I calculated the formation energy, density and mean nearest-neighbour distance of 10 crystals of space group Cm that contain lead with LDA. The program used was CP2K. The results are collected in the table. The calculations did not produce the mean atomic mass. It was worked out from the formula.

```json
[
  {"crystal": "Si5Ge3PbC3", "formation energy (eV/atom)": 0.40, "density (g/cm³)": 5.22, "mean nearest-neighbour distance (Å)": 2.0401, "mean atomic mass (u)": 50.13},
  {"crystal": "Si5GePbC5", "formation energy (eV/atom)": 0.38, "density (g/cm³)": 5.31, "mean nearest-neighbour distance (Å)": 1.9412, "mean atomic mass (u)": 40.03},
  {"crystal": "Si5Ge4PbC2", "formation energy (eV/atom)": 0.35, "density (g/cm³)": 5.13, "mean nearest-neighbour distance (Å)": 2.1127, "mean atomic mass (u)": 55.18},
  {"crystal": "Si7Ge3Pb2", "formation energy (eV/atom)": 0.17, "density (g/cm³)": 5.15, "mean nearest-neighbour distance (Å)": 2.3989, "mean atomic mass (u)": 69.07},
  {"crystal": "Si7Ge4Pb", "formation energy (eV/atom)": 0.10, "density (g/cm³)": 4.49, "mean nearest-neighbour distance (Å)": 2.3669, "mean atomic mass (u)": 57.86},
  {"crystal": "Si3Ge5SnPb", "formation energy (eV/atom)": 0.10, "density (g/cm³)": 5.52, "mean nearest-neighbour distance (Å)": 2.4216, "mean atomic mass (u)": 77.33},
  {"crystal": "Si5Ge6Pb", "formation energy (eV/atom)": 0.09, "density (g/cm³)": 4.98, "mean nearest-neighbour distance (Å)": 2.3876, "mean atomic mass (u)": 65.28},
  {"crystal": "GePbS3", "formation energy (eV/atom)": -0.32, "density (g/cm³)": 5.34, "mean nearest-neighbour distance (Å)": 2.3784, "mean atomic mass (u)": 75.20},
  {"crystal": "Zn5PbSe3S3", "formation energy (eV/atom)": -0.66, "density (g/cm³)": 5.42, "mean nearest-neighbour distance (Å)": 2.3600, "mean atomic mass (u)": 72.27},
  {"crystal": "SiPbO3", "formation energy (eV/atom)": -2.04, "density (g/cm³)": 6.90, "mean nearest-neighbour distance (Å)": 1.8084, "mean atomic mass (u)": 56.66}
]
```

The table spans values of the mean nearest-neighbour distance from 1.8084 Å to 2.4216 Å. The top value is found for Si3Ge5SnPb. The bottom value is found for SiPbO3. The mean nearest-neighbour distance and the mean atomic mass seem to rise together. There may be exceptions to this. One exception can be seen when Si5Ge3PbC3 is compared with SiPbO3. Si5Ge3PbC3 has the larger mean nearest-neighbour distance, 2.0401 Å against 1.8084 Å. But its mean atomic mass is lower, 50.13 u against 56.66 u. Likewise, Si7Ge3Pb2 and GePbS3 go against the tendency. The mean nearest-neighbour distance is larger for Si7Ge3Pb2 (2.3989 Å) than for GePbS3 (2.3784 Å). The mean atomic mass of Si7Ge3Pb2 (69.07 u) is nevertheless lower than that of GePbS3 (75.20 u). Compare Si7Ge4Pb and GePbS3. Their mean nearest-neighbour distance is almost the same, 2.3669 Å and 2.3784 Å. Their mean atomic mass is not, with 57.86 u for Si7Ge4Pb and 75.20 u for GePbS3.

The calculations say nothing about whether a crystal can be made. Some of the crystals in this list are only on paper.